Using VASP 6.6.1 and r2SCAN+rVV10, we calculated the Fermi velocity and lattice parameter a of 8 crystals with the bcc structure, and the table that follows lists them for each crystal.

| crystal | mean Fermi velocity (×10⁵ m/s) | a (Å) |
|---|---|---|
| Cr | 5.687 | 2.8146 |
| Ru | 3.993 | 3.0252 |
| Mo | 8.364 | 3.1487 |
| Ti | 3.056 | 3.2434 |
| Ta | 6.221 | 3.3021 |
| Nb | 5.809 | 3.3113 |
| Sr | 2.850 | 4.7869 |
| K | 9.155 | 5.3000 |

The lattice parameter a ranges from 2.8146 Å for Cr up to 5.3000 Å for K. A plot of the lattice parameter a against the Fermi velocity would show the points scattered without a clear trend.